The table gives calculated effective electron mass and band gap for 12 crystals that contain cadmium. The calculations were done in VASP 6.6.1 at the r2SCAN+D4 level. All crystal structures come from an earlier relaxation with r2SCAN. The mean atomic mass column is simply worked out from each formula.

| crystal | mean atomic mass (u) | electron mass (mₑ) | band gap (eV) |
|---|---|---|---|
| ZnCd3S4 (Cm) | 66.36 | 0.17 | 1.7 |
| CdSO4 (Cmcm) | 34.74 | 0.44 | 4.0 |
| Zn2Cd9HgS12 (Cm) | 71.99 | 0.16 | 1.5 |
| MgCdS2O8 (Amm2) | 27.40 | 0.49 | 4.6 |
| Mg2ZnCd2O5 (Cm) | 41.88 | 0.24 | 1.3 |
| Mg2Zn2CdO5 (Imm2) | 37.18 | 0.26 | 1.6 |
| MgCd2HgTe2S2 (Cm) | 96.13 | 0.13 | 0.5 |
| MgCd2HgS4 (I-42m) | 72.24 | 0.18 | 1.6 |
| Mg3Zn2CdTe6 (P3m1) | 90.14 | 0.14 | 1.6 |
| Mg5Cd6HgTe6S6 (P31m) | 81.44 | 0.20 | 0.9 |
| Mg3Zn2CdO6 (P3m1) | 34.34 | 0.33 | 1.4 |
| ZnCd9Hg2S12 (Cm) | 77.62 | 0.14 | 1.3 |

Most of the time, the crystals whose effective electron mass is larger are the ones whose mean atomic mass is lower. One case that goes against this is Mg5Cd6HgTe6S6 compared with Zn2Cd9HgS12. With an effective electron mass of 0.20 mₑ against 0.16 mₑ, Mg5Cd6HgTe6S6 has the larger effective electron mass, but its mean atomic mass of 81.44 u is higher than the 71.99 u of Zn2Cd9HgS12. The 5 crystals that contain oxygen have a mean effective electron mass of 0.35 mₑ, compared with 0.16 mₑ for the others. Looking at the effective electron mass, the two ends are MgCdS2O8 (0.49 mₑ) and MgCd2HgTe2S2 (0.13 mₑ).